**Crystals of two elements compared by minimum direct gap and effective electron mass**

The table collects PBE results from FLEUR for the minimum direct gap and effective electron mass of 16 crystals of two elements. The calculations start from structures relaxed with r2SCAN. We take the mean atomic mass from the formula, so it does not depend on the calculations.

| crystal | structure | mean atomic mass (u) | minimum direct gap (eV) | electron mass (mₑ) |
|---|---|---|---|---|
| PbS | rock salt | 119.6 | 0.438 | 0.15 |
| Na3Sb | P6_3/mmc | 47.7 | 0.445 | 0.07 |
| K3Sb | P6_3/mmc | 59.8 | 0.456 | 0.11 |
| CdTe | zinc blende | 120.0 | 0.664 | 0.06 |
| K3Sb | Fm-3m | 59.8 | 0.798 | 0.12 |
| PbTe | rock salt | 167.4 | 0.802 | 0.13 |
| Li3Sb | P6_3/mmc | 35.6 | 1.826 | 0.28 |
| TiO2 | fluorite | 26.6 | 1.838 | 0.72 |
| Au2S | Pn-3m | 142.0 | 2.117 | 0.25 |
| TlCl | rock salt | 119.9 | 2.407 | 0.35 |
| K2S | antifluorite | 36.8 | 2.572 | 0.36 |
| NaBr | rock salt | 51.4 | 4.217 | 0.32 |
| KBr | rock salt | 59.5 | 4.425 | 0.38 |
| LiBr | rock salt | 43.4 | 5.046 | 0.35 |
| NaCl | rock salt | 29.2 | 5.209 | 0.40 |
| LiCl | rock salt | 21.2 | 6.455 | 0.47 |

The effective electron mass and the minimum direct gap follow a common tendency, with a larger effective electron mass generally going with a larger minimum direct gap. The tendency does not hold for TiO2 and LiBr. With an effective electron mass of 0.72 mₑ, TiO2 exceeds LiBr (0.35 mₑ) in this respect, but its minimum direct gap of 1.838 eV is smaller than that of LiBr, which is 5.046 eV.